In this section we compare 11 crystals of three elements. With PBE in GPAW, we calculate their density and volume per atom, which the table lists.

| crystal | density (g/cm³) | volume per atom (Å³) |
|---|---|---|
| V2CO (P-6m2) | 6.0 | 9.1 |
| TaMoN2 (P6_3/mmc) | 12.1 | 10.5 |
| NaInBr4 (R-3m) | 4.2 | 30.5 |
| ZrHf3O8 (Amm2) | 9.2 | 11.4 |
| ZrTiSe4 (P4/nbm) | 5.4 | 23.1 |
| In3Cu5O4 (C2) | 5.7 | 17.7 |
| Ba2GeO4 (I4/mmm) | 6.3 | 15.4 |
| TaNbAl10 (P312) | 4.6 | 16.4 |
| Cs2Ba3Sr3 (R3m) | 2.9 | 66.8 |
| Ga2InN3 (I-4m2) | 6.2 | 13.3 |
| Si3Sn4C (Pmm2) | 4.8 | 24.6 |

Most crystals follow one pattern here: the higher the density, the smaller the volume per atom. The trend breaks for ZrHf3O8 and V2CO. Although the density of ZrHf3O8 is higher (9.2 g/cm³, compared with 6.0 g/cm³ for V2CO), the volume per atom of ZrHf3O8 is larger (11.4 Å³, compared with 9.1 Å³).

Why is ZrHf3O8 denser than V2CO when its volume per atom is larger? Its atoms weigh 62.89 u on average, while those of V2CO weigh 32.47 u. With density given by mean atomic mass over volume per atom, the heavier atoms outweigh the larger volume. Of all the crystals here, TaMoN2 shows the highest density, at 12.1 g/cm³, while Cs2Ba3Sr3 shows the lowest density, at 2.9 g/cm³.

Volumes from PBE usually come out slightly larger than measured ones, which makes the densities slightly too low.